In the table that follows, each of 6 crystals of space group P-3m1 that contain nitrogen is listed with its maximum zone-centre phonon frequency without LO shift, band gap and minimum optical phonon frequency, as calculated in GPAW with PBE.

```
crystal  max. phonon at Γ, no LO shift (cm⁻¹)  band gap (eV)  min. optical phonon at Γ (cm⁻¹)
Mg2PbN2                                 450.2           0.00                               57
SrMg2N2                                 476.1           1.73                              133
CaMg2N2                                 484.1           2.02                              178
Mg2CdN2                                 484.6           0.34                               90
Mg2ZnN2                                 519.1           0.64                               77
Ca2HN                                   738.3           1.65                              173
```

There is a general tendency for the minimum optical phonon frequency to be higher in crystals whose band gap is larger, even if not every pair follows it. One exception is SrMg2N2 compared with Ca2HN. Its band gap of 1.73 eV exceeds the 1.65 eV of Ca2HN, while its minimum optical phonon frequency of 133 cm⁻¹ is lower than the 173 cm⁻¹ of Ca2HN. Of all the crystals in the table, CaMg2N2 has the largest band gap, 2.02 eV, and Mg2PbN2 the smallest, 0.00 eV.

As a rule, PBE gives band gaps that are smaller than those found by measurement.